Maximum atomic spin moment and substitution energy computed for magnesium-doped crystals

I calculated the maximum atomic spin moment and substitution energy of 12 magnesium-doped crystals with PBE, using VASP, and the values are collected in the table below.

| crystal | crystal structure | defect | max. spin moment of an atom (μB) | substitution energy (eV) |
|---|---|---|---|---|
| Mn2ZnSe4 | I4_1/amd | Mg-doped, cell of 28 atoms | 3.801 | -0.922 |
| TiFeO3 | R3c | Mg-doped, cell of 40 atoms | 3.486 | -3.672 |
| Li2NbMn3O8 | C2/m | Mg-doped, cell of 28 atoms | 3.461 | -2.364 |
| InCoO3 | P6_3/mmc | Mg-doped, cell of 30 atoms | 1.483 | -3.471 |
| Li4SiGeS6 | Cm | Mg-doped, cell of 36 atoms | 0.211 | 0.524 |
| Li2BrCl | P4/mmm | Mg-doped, cell of 32 atoms | 0.193 | 2.745 |
| NaTiCu3Se4 | P-43m | Mg-doped, cell of 36 atoms | 0.172 | 1.221 |
| ScAl3N4 | Cm | Mg-doped, cell of 32 atoms | 0.172 | 3.196 |
| AlInO3 | P6_3/mmc | Mg-doped, cell of 30 atoms | 0.124 | 2.520 |
| Al5GaN6 | P31m | Mg-doped, cell of 36 atoms | 0.123 | 3.289 |
| Li3PO4 | Pmn2_1 | Mg-doped, cell of 32 atoms | 0.091 | 2.751 |
| Y2O3 | Ia-3 | Mg-doped, cell of 40 atoms | 0.059 | 5.201 |

The substitution energy ranges from -3.672 eV for Mg-doped TiFeO3 up to 5.201 eV for Mg-doped Y2O3. There is a loose tendency for crystals with a larger maximum atomic spin moment to have a lower substitution energy. An exception I noticed is Mg-doped Mn2ZnSe4: its maximum atomic spin moment of 3.801 μB is above the 1.483 μB of Mg-doped InCoO3, but its substitution energy, -0.922 eV, is higher than the -3.471 eV I get for Mg-doped InCoO3. For the 3 crystals that contain aluminium I get a mean substitution energy of 3.002 eV, against 0.224 eV for all the others. The defect energies assume neutral defects and atoms exchanged with the pure elements.